Table of defect formation energy and maximum shift of a host atom for tin vacancies

Here are 7 tin vacancies. For each I give the defect formation energy and maximum shift of a host atom as I calculated them at the PET-MAD-S 1.6 level with UPET 0.3.1.

| crystal | crystal structure | defect | defect formation energy (eV) | max. shift of a host atom (Å) |
|---|---|---|---|---|
| SnSb2Te4 | – | Sn vacancy, sheet, cell of 27 atoms | 0.51 | 0.388 |
| Si3Ge5Sn2 | Imm2 | Sn vacancy, cell of 29 atoms | 2.57 | 0.538 |
| SiSn | Cm | Sn vacancy (site 4 of 4), cell of 31 atoms | 1.37 | 2.244 |
| Ti3Sn | P6_3/mmc | Sn vacancy, cell of 23 atoms | 3.77 | 0.036 |
| CuAuSn2 | P3m1 | Sn vacancy (site 2 of 6), cell of 35 atoms | 0.97 | 0.071 |
| SiGe6Sn | P3m1 | Sn vacancy, cell of 31 atoms | 2.29 | 0.507 |
| Ge3Sn | R3m | Sn vacancy, cell of 27 atoms | 2.43 | 0.590 |

The Sn vacancy in SiSn comes out on top in maximum shift of a host atom at 2.244 Å, while the Sn vacancy in Ti3Sn sits at the bottom with 0.036 Å. I looked for a trend between defect formation energy and maximum shift of a host atom, but the values look scattered. Among the 3 crystals that contain silicon, the mean maximum shift of a host atom is 1.096 Å, compared with 0.271 Å for the remaining ones.

For the defect energies, atoms are exchanged with the pure elements, and the defects carry no charge.